**Outward shift of the neighbours, maximum shift of a host atom and defect formation energy of point defects in crystals that contain carbon**

The table below lists the outward shift of the neighbours, maximum shift of a host atom and defect formation energy of 9 point defects in crystals that contain carbon. All values were calculated with PET-MAD-S 1.6 in UPET 0.3.1.

```
crystal    crystal structure                                                                defect  mean outward shift of neighbours (Å)  max. shift of a host atom (Å)  defect formation energy (eV)
Si2GeC                  P3m1  Ge vacancy, +2% biaxial strain in the (0001) plane, cell of 35 atoms                                  0.24                           0.43                           3.4
Si6GeC5                 Pmm2                      Ge-on-C antisite (site 1 of 3), cell of 48 atoms                                  0.28                           0.36                           3.9
VSiC2                   P3m1                            Si vacancy (site 1 of 2), cell of 31 atoms                                  0.23                           0.24                           6.3
GeSn4C3                  R3m                                   Sn-on-Ge antisite, cell of 32 atoms                                  0.12                           0.15                           0.7
ZrHf4C5                 R-3m                             C vacancy (site 2 of 3), cell of 29 atoms                                  0.12                           0.13                           1.2
LaB2C2                P4/mbm                                     B-on-C antisite, cell of 30 atoms                                  0.08                           0.12                           0.5
Zr4Hf2CN5               P3m1                            Zr vacancy (site 4 of 4), cell of 35 atoms                                  0.09                           0.10                           2.7
Zr3NbC4                 R-3m                                   Zr-on-Nb antisite, cell of 32 atoms                                  0.04                           0.04                          -0.7
HfTiCN                   R3m                                   Hf-on-Ti antisite, cell of 28 atoms                                  0.04                           0.04                           0.0
```

In general, the outward shift of the neighbours tends to be larger where the maximum shift of a host atom is larger. This is a tendency, not a strict rule. The trend does not hold everywhere. Compared with the Ge-on-C antisite in Si6GeC5, the Ge vacancy in Si2GeC has a larger maximum shift of a host atom (0.43 Å against 0.36 Å), but its outward shift of the neighbours is smaller (0.24 Å against 0.28 Å). The 3 crystals that contain silicon have a mean maximum shift of a host atom of 0.34 Å. For the others, a mean of 0.10 Å is found.